Young's modulus, Debye temperature and Poisson's ratio of crystals of three elements

For 16 crystals of three elements, the table reports Young's modulus, Debye temperature and Poisson's ratio as obtained from calculations with SevenNet-l3i5. These calculations were carried out in SevenNet. Mean atomic masses are fixed by the composition. They do not depend on the calculations.

| crystal | structure | Young's modulus (GPa) | mean atomic mass (u) | elastic Debye temperature (K) | Poisson's ratio |
|---|---|---|---|---|---|
| LiReO4 | Fd-3m | 25.1 | 42.86 | 187.23 | 0.388 |
| CuAsO | Pnma | 44.6 | 51.49 | 229.04 | 0.379 |
| Y2InCu | P4/mmm | 59.8 | 89.04 | 220.93 | 0.346 |
| TaWC | P3m1 | 208.7 | 125.60 | 315.20 | 0.342 |
| Ta2BP | R-3m | 185.3 | 100.92 | 333.93 | 0.340 |
| MnCoB2 | Amm2 | 293.7 | 33.87 | 658.27 | 0.339 |
| Gd2SeS | R-3m | 81.7 | 106.38 | 236.31 | 0.316 |
| AlCuO2 | R-3m | 190.2 | 30.63 | 585.16 | 0.315 |
| NiSnO3 | R3c | 178.6 | 45.08 | 476.14 | 0.315 |
| W4Si7Ge | Imm2 | 254.4 | 83.72 | 432.22 | 0.305 |
| Pb7Se2S5 | C2/m | 61.2 | 126.33 | 194.21 | 0.297 |
| Sc2Hf2O7 | Fd-3m | 212.8 | 50.81 | 498.17 | 0.289 |
| Sn4TeS7 | R3m | 41.1 | 68.91 | 212.93 | 0.289 |
| Ga6As5P | P3m1 | 79.7 | 68.66 | 292.27 | 0.286 |
| Li8GeO6 | R-3 | 142.4 | 14.94 | 714.08 | 0.249 |
| VMn3N | Pm-3m | 260.8 | 45.95 | 574.55 | 0.216 |

- In most cases, a higher Debye temperature goes with a higher Young's modulus.
- The trend does not hold for Li8GeO6 relative to W4Si7Ge. The Debye temperature is higher for Li8GeO6 (714.08 K) than for W4Si7Ge (432.22 K). The Young's modulus of Li8GeO6 (142.4 GPa) is nonetheless lower than that of W4Si7Ge (254.4 GPa).
- The tendency also fails for NiSnO3 and TaWC. Of the two, NiSnO3 has the higher Debye temperature, at 476.14 K, while TaWC has 315.20 K. The Young's modulus of NiSnO3, at 178.6 GPa, is lower than that of TaWC, at 208.7 GPa.
- MnCoB2 shows the highest Young's modulus in the table, with 293.7 GPa. LiReO4 lies at the other end, with 25.1 GPa.